Distance to the site's neighbours and change in volume per atom of point defects in crystals that contain indium

I calculated the distance to the site's neighbours and change in volume per atom of 17 point defects in crystals that contain indium with PBEsol in VASP 6.6.1, and the results are in the table below.

```
crystal    crystal structure                                             defect  mean distance to neighbours (Å)  change in volume (%)
Al2InN3                 P3m1                                             25% Pb                           2.3085                  11.3
InN                 wurtzite  5.56% C, −1.5% biaxial strain in the (0001) plane                           2.1500                   0.5
In3As2P                I-4m2  6.67% Pb, −1.5% biaxial strain in the (001) plane                           2.7327                   1.3
AlIn2N3                 P3m1                         Ga-doped, cell of 36 atoms                           2.0442                   0.4
LiInO                 P4/mmm                         Hg-doped, cell of 24 atoms                           2.5349                   0.3
Ga2In3Sb5                R3m                                           11.1% Cd                           2.7580                  -0.5
GaIn2Sb3                P3m1                         Si-doped, cell of 24 atoms                           2.6388                  -1.6
GaIn5As6               P-4m2                         Sn-doped, cell of 48 atoms                           2.6766                   1.3
InAlSb2                  R3m  25% Sn, +0.75% biaxial strain in the (0001) plane                           2.8743                   1.3
GaInAs2                   Cm                         Zn-doped, cell of 24 atoms                           2.4428                  -2.7
In5As2P3                  Cm                                           11.1% Sn                           2.7288                   2.0
In2AsP                  P3m1                         Se-doped, cell of 36 atoms                           2.7466                   1.5
GaIn7N8                 P3m1                                           14.3% Pb                           2.2662                   2.7
In5As4P                  R3m                          S-doped, cell of 30 atoms                           2.6501                   0.1
AlIn2Sb3               I-4m2                         Pb-doped, cell of 30 atoms                           2.9741                   2.6
GaIn5Sb6                  Pm                                             20% Sn                           2.8904                   2.0
MnAlIn                  Fmmm                                           12.5% Ge                           2.8081                  -0.6
```

The change in volume per atom does not follow the distance to the site's neighbours in any obvious pattern here.